Here the calculated band gaps are shown for 13 crystals that contain titanium. The values come from AM05 calculations carried out in Quantum ESPRESSO. The calculations start from structures that were relaxed earlier with LDA. The mean atomic mass in the table is not a result of the calculations. It follows directly from the chemical formula.

```
crystal            band gap (eV)  mean atomic mass (u)
Zr2HfTiO8 (Pmm2)            2.76                 44.73
TiZnWO6 (Cm)                2.64                 43.68
Zr2TiSiO8 (Pmm2)            2.33                 32.20
Zr2TiGeO8 (Pmm2)            2.09                 35.91
TiSi8SnC10 (Pm)             1.23                 25.57
TiSi4C5 (R3m)               1.09                 22.03
Hf3TiSi2C6 (P31m)           0.54                 59.30
Hf2TiNbO8 (Pmmm)            0.00                 52.15
Ti3Cu2Ag (Pmmn)             0.00                 63.09
Hf2TiTaO8 (Pmmm)            0.00                 59.48
Ti3AlCu2 (Pmmn)             0.00                 49.61
Hf2TiNb3N6 (P3m1)           0.00                 63.97
ZrTiSi3Ge (C2)              0.00                 49.33
```

The mean atomic mass mostly runs against the band gap, so that a larger band gap tends to come with a lower mean atomic mass. One exception is Zr2HfTiO8 compared with TiSi4C5: its band gap is larger, 2.76 eV against 1.09 eV, but its mean atomic mass of 44.73 u is higher than the 22.03 u of TiSi4C5. A further exception concerns TiZnWO6 and TiSi8SnC10. TiZnWO6 has the larger band gap of the two (2.64 eV against 1.23 eV), yet its mean atomic mass of 43.68 u is higher than the 25.57 u of TiSi8SnC10.